## Band gaps of crystals that contain magnesium

This table gives calculated values of the band gaps for 13 crystals that contain magnesium, obtained with PBEsol in VASP. All calculations used structures previously relaxed with PBE. The mean atomic masses are determined by the formulas, not by the calculations.

| crystal | band gap (eV) | mean atomic mass (u) |
|---|---|---|
| MgHfB4 (Immm) | 0.000 | 41 |
| Mg2Sn (antifluorite) | 0.000 | 56 |
| MgB2 (P6/mmm) | 0.000 | 15 |
| SrMgH4 (P4/mmm) | 0.000 | 19 |
| Sr2MgIrO6 (Fm-3m) | 0.000 | 49 |
| MgTi11Si8 (P4/m) | 0.000 | 39 |
| MgZn5Cd2Te8 (P3m1) | 0.780 | 100 |
| Mg3Zn5Te8 (Cm) | 1.284 | 89 |
| MgZn3Se2S2 (Pm) | 1.473 | 55 |
| Mg4V2O9 (P-3c1) | 1.899 | 23 |
| Mg2WGeO6 (R3) | 1.962 | 40 |
| Mg2As2O7 (C2/m) | 3.118 | 28 |
| Mg6ZnO7 (R-3m) | 3.238 | 23 |

Averaged over the 5 crystals that contain oxygen, the band gap is 2.043 eV, compared with 0.442 eV for the rest. Sorted by band gap, the crystals show no systematic order in mean atomic mass. With PBEsol, calculated band gaps usually come out smaller than measured values. A calculated result does not establish that a crystal can be made, and some of the crystals considered here exist only on paper.